**Computed density and mean nearest-neighbour distance for crystals that contain zinc**

Using SevenNet at the SevenNet-0 level, the density and mean nearest-neighbour distance were worked out for 17 crystals that contain zinc, as the table shows.

\begin{tabular}{lrrr}
\hline
crystal & structure & density (g/cm³) & mean nearest-neighbour distance (Å) \\
\hline
Zn2PHS5 & P-1 & 2.860 & 1.965 \\
MgZnHg2Te4 & Pmm2 & 6.051 & 2.766 \\
Mg2Zn2TeSe3 & Fmm2 & 4.226 & 2.546 \\
Zn2SnO3 & I4/mmm & 6.489 & 2.123 \\
NaZnHCl2 & Pmmm & 2.999 & 2.341 \\
Zn3Sb2P4 & P-43m & 4.487 & 2.548 \\
ScZnTlC2 & P-4m2 & 6.923 & 2.297 \\
Mg2ZnO3 & Immm & 4.574 & 2.123 \\
ZnS & R3m & 3.995 & 2.360 \\
HfZnN2 & P3m1 & 9.172 & 2.049 \\
ZnCuO2 & P3m1 & 5.537 & 1.977 \\
MgZnCd2S4 & Pmmm & 4.779 & 2.661 \\
Sr2ZnN2 & I4/mmm & 4.583 & 2.119 \\
ZnNi & P4/mmm & 8.537 & 2.524 \\
Zn3Cd6HgTe8Se2 & C2 & 5.666 & 2.727 \\
Zn2TeSe & R3m & 5.273 & 2.542 \\
Sc2ZnN2F2 & F-43m & 3.796 & 2.160 \\
\hline
\end{tabular}

Knowing the density of a crystal here said little about its mean nearest-neighbour distance. At one end of the range was MgZnHg2Te4, with a mean nearest-neighbour distance of 2.766 Å. At the other was Zn2PHS5, with 1.965 Å.